**Computed formation energy and maximum atomic spin moment of selected crystals that contain boron**

We report calculated formation energy and maximum atomic spin moment for 10 crystals that contain boron. Calculations used PBE in ABINIT.

```json
[
  {"crystal": "Fe2BSb", "structure": "P2_1", "formation energy (eV/atom)": 0.20, "max. spin moment of an atom (μB)": 2.34},
  {"crystal": "TiMn2B6", "structure": "R-3m", "formation energy (eV/atom)": -0.50, "max. spin moment of an atom (μB)": 1.98},
  {"crystal": "CrMoB4", "structure": "P6/mmm", "formation energy (eV/atom)": -0.33, "max. spin moment of an atom (μB)": 1.80},
  {"crystal": "MnCoB2", "structure": "Amm2", "formation energy (eV/atom)": -0.39, "max. spin moment of an atom (μB)": 1.72},
  {"crystal": "CrMoB4", "structure": "Immm", "formation energy (eV/atom)": -0.31, "max. spin moment of an atom (μB)": 1.63},
  {"crystal": "FeB", "structure": "Cmcm", "formation energy (eV/atom)": -0.38, "max. spin moment of an atom (μB)": 1.47},
  {"crystal": "FeB", "structure": "I4_1/amd", "formation energy (eV/atom)": -0.39, "max. spin moment of an atom (μB)": 1.43},
  {"crystal": "FeCoB2", "structure": "Pmn2_1", "formation energy (eV/atom)": -0.36, "max. spin moment of an atom (μB)": 1.31},
  {"crystal": "FeB", "structure": "Pnma", "formation energy (eV/atom)": -0.38, "max. spin moment of an atom (μB)": 1.25},
  {"crystal": "FeCoB2", "structure": "Amm2", "formation energy (eV/atom)": -0.36, "max. spin moment of an atom (μB)": 1.04}
]
```

Maximum atomic spin moment and formation energy show no systematic correlation here. Averaged over the 3 crystals that contain cobalt, the maximum atomic spin moment is 1.36 μB. The other crystals average 1.70 μB.